Calculations with HLE16 in VASP gave the band gap and effective hole mass of the 11 crystals of three elements listed here. Structural relaxation had been carried out earlier with a different method, HSE06.

```
crystal	structure	band gap (eV)	hole mass (mₑ)
TiNiGe	half-Heusler	0.45	1.076
BePbN2	I-42d	0.72	0.320
Ge3Sn3N8	Imm2	0.81	0.926
ZnHgSe2	Pna2_1	1.14	0.326
Ag2SiSe3	Cmc2_1	1.47	1.054
B4SbP3	I-42m	1.48	0.290
B4AsP3	I-42m	1.80	0.282
Si3Sn3N8	Imm2	1.90	0.849
CdCu2I4	I-42m	2.76	1.066
CdAg2I4	I-42m	3.29	1.349
BeGeN2	I-42d	4.12	0.605
```

In these data, the band gap did not follow the effective hole mass in any recognisable way.